Calculations with SCAN in GPAW give the band gap, volume per atom and maximum zone-centre phonon frequency without LO shift shown here. The set holds 6 crystals that contain aluminium. One column is different. The mean atomic mass comes from the formula, not from the calculations.

```json
[
  {"crystal": "GaAlAs2", "structure": "P3m1", "mean atomic mass (u)": 62, "band gap (eV)": 1.1, "volume per atom (Å³)": 22.835, "max. phonon at Γ, no LO shift (cm⁻¹)": 366.37},
  {"crystal": "AlSb", "structure": "zinc blende", "mean atomic mass (u)": 74, "band gap (eV)": 1.4, "volume per atom (Å³)": 29.116, "max. phonon at Γ, no LO shift (cm⁻¹)": 320.51},
  {"crystal": "Al3Rh", "structure": "Cu3Au type", "mean atomic mass (u)": 46, "band gap (eV)": 0.0, "volume per atom (Å³)": 14.153, "max. phonon at Γ, no LO shift (cm⁻¹)": 354.32},
  {"crystal": "GaAlP2", "structure": "P3m1", "mean atomic mass (u)": 40, "band gap (eV)": 1.8, "volume per atom (Å³)": 20.502, "max. phonon at Γ, no LO shift (cm⁻¹)": 438.72},
  {"crystal": "Al3Cu", "structure": "Cu3Au type", "mean atomic mass (u)": 36, "band gap (eV)": 0.0, "volume per atom (Å³)": 14.661, "max. phonon at Γ, no LO shift (cm⁻¹)": 326.24},
  {"crystal": "Al2Ru", "structure": "I4/mmm", "mean atomic mass (u)": 52, "band gap (eV)": 0.0, "volume per atom (Å³)": 13.653, "max. phonon at Γ, no LO shift (cm⁻¹)": 462.67}
]
```

In most cases, the volume per atom is larger when the band gap is larger. This is a tendency, not a law. GaAlP2 goes against this. Its band gap is larger than that of GaAlAs2, 1.8 eV against 1.1 eV. Yet its volume per atom is smaller: 20.502 Å³ against 22.835 Å³.